Calculated minimum direct gap, ionisation energy and electron affinity of films that contain tin

I run revPBE calculations in GPAW 26.7.0 for 8 films that contain tin, and the table shows the resulting minimum direct gap, ionisation energy and electron affinity. The geometries are those relaxed with PBE, a separate step with another method.

```
crystal	crystal structure	film	minimum direct gap (eV)	ionisation energy (eV)	electron affinity (eV)
GeSnO4(001)	P2_1/c	7.7 Å	1.13	6.894	5.76
Cs2SnI4Br2(101)	I4/mmm	20.5 Å	0.65	5.611	4.97
SnS(010)	Pnma	6.0 Å	1.01	5.024	4.14
Zr2SnO6(010)	–	8 Å, Sn at the surface	1.82	5.714	3.99
SiGeSn2(110)	C2/m	18.3 Å, H-capped	0.40	4.344	3.96
MgSnBi2(11-20)	R3m	4.8 Å	0.73	4.438	3.77
Si3GeSn2C4(11-20)	P3m1	3.4 Å	0.88	4.475	3.60
Mg2Sn(111)	antifluorite	7.9 Å	1.07	3.438	3.09
```

Crystals with a higher ionisation energy mostly have a larger electron affinity as well, though not without exception. Against this tendency, Si3GeSn2C4(11-20) has a higher ionisation energy than SiGeSn2(110) (4.475 eV against 4.344 eV) and yet a smaller electron affinity (3.60 eV against 3.96 eV). The electron affinity is largest for GeSnO4(001), at 5.76 eV, and smallest for Mg2Sn(111), at 3.09 eV.